**Results for crystals that contain nitrogen: elastic constant C13, Young's modulus and elastic constant C33**

For 12 crystals that contain nitrogen, I calculated the elastic constant C13, Young's modulus and elastic constant C33 with MACE-MPA-0, using MACE. The values are collected below.

```
crystal	C13 (GPa)	Young's modulus (GPa)	C33 (GPa)
AlBN2 (P3m1)	85.9	321.05	589
HfTi5N6 (P-6m2)	109.7	426.31	550
Ti4CN3 (P-3m1)	145.6	400.26	542
HfTi2CN2 (I4mm)	144.7	441.26	511
Ti4VCN4 (R3m)	163.7	390.64	443
Ta2WN3 (P3)	203.4	204.57	398
LaSc2N3 (P-3m1)	96.5	263.39	355
Hf8Al2C3N3 (P-3m1)	115.5	295.33	303
AlGaPN (P3m1)	63.0	120.20	206
Al4Ga4As3PN4 (R3m)	53.8	87.35	181
Ga3AsPN (P3m1)	51.4	89.73	155
In5P3N2 (R3m)	50.5	80.40	151
```

The highest Young's modulus in the table belongs to HfTi2CN2 (441.26 GPa), and the lowest to In5P3N2 (80.40 GPa). On the whole, the elastic constant C33 follows the Young's modulus: where the Young's modulus is higher, the elastic constant C33 is usually higher too. Compare HfTi2CN2 with AlBN2. The Young's modulus is 441.26 GPa for HfTi2CN2 and 321.05 GPa for AlBN2, so it is higher for HfTi2CN2, yet the elastic constant C33 of HfTi2CN2, 511 GPa, is lower than the 589 GPa of AlBN2. For the 4 crystals that contain phosphorus, the Young's modulus averages 94.42 GPa. The remaining crystals average 342.85 GPa.